# Computed change in volume per atom and distance to the site's neighbours in a set of point defects in crystals that contain palladium

Calculations with PET-OMAD-S in UPET 0.3.1 gave the change in volume per atom and distance to the site's neighbours of 14 point defects in crystals that contain palladium, which are collected in the table.

| crystal | crystal structure | defect | change in volume (%) | mean distance to neighbours (Å) |
|---|---|---|---|---|
| PdTeSe | P3m1 | S-doped, cell of 27 atoms | -0.66 | 2.467 |
| LaPd2Sb2 | P4/nmm | 25% Ge | -3.75 | 2.531 |
| PdRuSi2 | Pmn2_1 | 12.5% Zn | 1.04 | 2.561 |
| PdGe | Pnma | 25% Si | -2.02 | 2.600 |
| NiPdSi2 | Pmc2_1 | 12.5% Li | -0.35 | 2.603 |
| ZnPdP4 | Pc | Au-doped, cell of 24 atoms | 1.62 | 2.609 |
| PdPt3Si3Ge | Pm | 16.7% Al | 0.38 | 2.649 |
| PdPt3Si4 | Pm | Zn-doped, cell of 32 atoms | 0.10 | 2.656 |
| ZrPdSn | half-Heusler | In-doped, cell of 24 atoms | 0.11 | 2.747 |
| V3Pd | Pm-3n | 16.7% Mo | 2.38 | 2.784 |
| Zr2TiPdSi4 | Pm | 6.25% Ge | 0.50 | 2.820 |
| Ag2Au2PdSb | P-4m2 | 12.5% Cd | 0.51 | 2.828 |
| CaPd5 | P6/mmm | Cd-doped, cell of 36 atoms | -0.68 | 3.255 |
| PdPb2 | I4/mcm | Ga-doped, cell of 24 atoms | -1.61 | 3.323 |

Among these crystals the change in volume per atom is largest for V3Pd with 16.7% Mo (2.38 %) and smallest for LaPd2Sb2 with 25% Ge (-3.75 %). Within this set, the distance to the site's neighbours gives no clear indication of the change in volume per atom. PdGe with 25% Si and Au-doped ZnPdP4 have nearly the same distance to the site's neighbours (2.600 Å and 2.609 Å) but clearly different values of change in volume per atom (-2.02 % and 1.62 %).